# A table of volume per atom, density and formation energy for crystals of space group R3 that contain silicon

The table below lists the volume per atom, density and formation energy of 12 crystals of space group R3 that contain silicon, all calculated with MACE-MPA-0 in MACE 0.3.16.

| crystal | volume per atom (Å³) | density (g/cm³) | formation energy (eV/atom) |
|---|---|---|---|
| Si7C | 15.8 | 2.7 | 0.27 |
| ZrSi5Ge2C4 | 14.0 | 4.2 | 0.10 |
| TiZn2SiO6 | 9.7 | 5.2 | −2.34 |
| MnCr3Si4 | 12.4 | 5.4 | −0.36 |
| Zn4Si2GeSnO12 | 10.3 | 5.7 | −1.92 |
| Fe4Si3Ge | 11.2 | 7.0 | −0.39 |
| Co3NiSi3Ge | 11.2 | 7.3 | −0.47 |
| Co4Si3Ge | 11.1 | 7.3 | −0.50 |
| NiPd3Si4 | 13.5 | 7.6 | −0.39 |
| Ni4SiGe3 | 12.5 | 8.0 | −0.25 |
| Ni4PtSi3 | 12.1 | 8.8 | −0.45 |
| NiPt3Si4 | 14.0 | 11.2 | −0.43 |

Si7C has the highest formation energy in the table, 0.27 eV/atom, while TiZn2SiO6 has the lowest, −2.34 eV/atom. Crystals with a higher formation energy mostly have a larger volume per atom as well. Compare MnCr3Si4 with NiPt3Si4. The formation energy is higher for MnCr3Si4, −0.36 eV/atom against −0.43 eV/atom, and still the volume per atom of MnCr3Si4 is smaller: 12.4 Å³ against 14.0 Å³.